Calculations with PW91, run in Quantum ESPRESSO 7.5, provide the densities of states near the Fermi level of the 6 crystals of space group P4/mmm below. The calculations use crystal structures relaxed beforehand with another method, PBEsol. The mean atomic mass listed here derives from the formula and needs no calculation.

| crystal | DOS within 0.2 eV of the Fermi level (states/eV per atom) | mean atomic mass (u) |
|---|---|---|
| LaTi2BiO6 | 0.6 | 54.0 |
| Zr3HfC4 | 0.1 | 62.5 |
| TaVN2 | 0.7 | 65.0 |
| Ga2Cu | 0.3 | 67.7 |
| BaPd2As2 | 0.4 | 100.0 |
| InAu2Pd | 0.4 | 153.8 |

TaVN2 shows the highest density of states near the Fermi level in the table, at 0.7 states/eV per atom, while Zr3HfC4 shows the lowest density of states near the Fermi level, at 0.1 states/eV per atom. The table reveals no clear link between the density of states near the Fermi level and the mean atomic mass.